Listed are 13 crystals of space group I422 with their mean nearest-neighbour distance and density, as calculated in VASP with PBEsol.

```
crystal,mean nearest-neighbour distance (Å),density (g/cm³)
SrCaNi8Sn4,2.58,7.8
NaCuB2Te4,2.46,6.0
GaIn3Te4,2.99,6.5
Zr10CrSb5,2.83,7.8
In4NiCu,2.72,8.7
KNaIn2Te4,3.01,5.2
Al4CoCu,2.47,4.6
Al4CuPt,2.56,6.7
Co4BC,2.08,8.7
SrCaPd8Sn4,2.75,8.8
Ta2Se8I,2.53,6.6
CsRbAg2F6,2.31,5.4
Hf4AlGa,2.77,11.6
```

In this set, density and mean nearest-neighbour distance appeared unrelated. With a density of 8.7 g/cm³, Co4BC was close to SrCaPd8Sn4 at 8.8 g/cm³. In mean nearest-neighbour distance, however, the two stood apart, at 2.08 Å and 2.75 Å. In density, the table spanned 4.6 g/cm³ (Al4CoCu) to 11.6 g/cm³ (Hf4AlGa). The calculations did not settle whether all of these crystals can be made, and some have never been made.